### Calculated band gap and volume per atom of crystals that contain oxygen

Calculations with SIESTA 5.4.2 at the PBEsol level have now been completed for 14 crystals that contain oxygen, and the table gives their band gap and volume per atom.

```
crystal     structure  band gap (eV)  volume per atom (Å³)
Ti3NbO8          P2/m          0.000                  10.7
HfNbO4       I4_1/amd          0.000                  10.4
In3Ag5O4           Pm          0.000                  17.5
CaSn2PbO6      P4/mmm          0.967                  13.6
Cs2NiO2        I4/mmm          0.992                  25.0
Li2O            Pn-3m          2.614                  12.0
HfTa2NbO8        Imm2          0.000                  11.9
HfSiGeSnO8        P-1          1.747                  10.6
Sr2ZnWO6        Fm-3m          2.894                  12.5
Li3Fe3PdO8       R-3m          0.000                   9.8
TiO2              R32          3.590                  22.5
Ba3GeO          Pm-3m          0.000                  30.2
InAuO            Cmme          0.000                  19.4
Sc4O            Pm-3m          0.000                  18.1
```

Here, band gap seems unrelated to volume per atom.

As is usual for PBEsol, the band gaps here are likely smaller than measured ones.